### Calculated ionisation energy, electron affinity and minimum direct gap of films that contain aluminium

The table lists 8 films that contain aluminium with their ionisation energy, electron affinity and minimum direct gap. All values were calculated with PBEsol in Quantum ESPRESSO. Relaxation of the structures was done earlier, with PBE.

```json
[
  {"crystal": "KAlMo2O8(10-10)", "crystal structure": "P-3m1", "film": "4.9 Å", "ionisation energy (eV)": 6.3, "electron affinity (eV)": 5.853, "minimum direct gap (eV)": 0.7},
  {"crystal": "Al2CS(11-20)", "crystal structure": "R3m", "film": "8.6 Å", "ionisation energy (eV)": 4.7, "electron affinity (eV)": 4.077, "minimum direct gap (eV)": 0.8},
  {"crystal": "Al2AsP(11-20)", "crystal structure": "R3m", "film": "9.9 Å", "ionisation energy (eV)": 5.5, "electron affinity (eV)": 4.667, "minimum direct gap (eV)": 1.2},
  {"crystal": "AlAs(11-20)", "crystal structure": "wurtzite", "film": "6.1 Å", "ionisation energy (eV)": 5.5, "electron affinity (eV)": 4.505, "minimum direct gap (eV)": 1.3},
  {"crystal": "AlP(110)", "crystal structure": "zinc blende", "film": "13.6 Å", "ionisation energy (eV)": 5.7, "electron affinity (eV)": 4.719, "minimum direct gap (eV)": 1.4},
  {"crystal": "RbAlO2(010)", "crystal structure": "Pna2_1", "film": "11.9 Å", "ionisation energy (eV)": 4.6, "electron affinity (eV)": 1.772, "minimum direct gap (eV)": 2.8},
  {"crystal": "ScAlO3(001)", "crystal structure": "C2/m", "film": "19.2 Å", "ionisation energy (eV)": 6.1, "electron affinity (eV)": 2.335, "minimum direct gap (eV)": 4.0},
  {"crystal": "Al2O3(0001)", "crystal structure": "R-3c", "film": "8.8 Å", "ionisation energy (eV)": 6.6, "electron affinity (eV)": 1.950, "minimum direct gap (eV)": 4.7}
]
```

As a tendency, the minimum direct gap is smaller in crystals whose electron affinity is larger. AlP(110) and Al2CS(11-20) go against this. AlP(110) has a larger electron affinity (4.719 eV against 4.077 eV), yet its minimum direct gap is larger (1.4 eV against 0.8 eV).

The mean minimum direct gap is 3.0 eV for the 4 crystals that contain oxygen, and 1.2 eV for the others. The minimum direct gap ranges from 0.7 eV for KAlMo2O8(10-10) to 4.7 eV for Al2O3(0001).